The following table reports calculated volume per atom and density for 14 elemental crystals, obtained with optPBE-vdW in VASP.

| crystal | structure | volume per atom (Å³) | density (g/cm³) |
|---|---|---|---|
| Mg | hcp | 22.9 | 1.8 |
| Ru | hcp | 13.9 | 12.1 |
| Au | fcc | 18.3 | 17.9 |
| Pb | fcc | 32.2 | 10.7 |
| Ni | fcc | 11.0 | 8.9 |
| Os | hcp | 14.5 | 21.8 |
| Te | R-3m | 33.7 | 6.3 |
| Si | diamond | 20.6 | 2.3 |
| Ag | fcc | 18.0 | 10.0 |
| C | P6_3/mmc | 5.8 | 3.5 |
| Ge | diamond | 24.1 | 5.0 |
| Pt | fcc | 15.9 | 20.4 |
| Si | P6/mmm | 15.5 | 3.0 |
| W | bcc | 16.3 | 18.8 |

The density does not follow the volume per atom in any clear way across the table. The density follows from the mean atomic mass divided by the volume per atom. With the mass in u and the volume in Å³, multiplying by 1.6605 gives the density in g/cm³. Among the crystals considered, Te has the largest volume per atom (33.7 Å³), whereas C has the smallest volume per atom (5.8 Å³).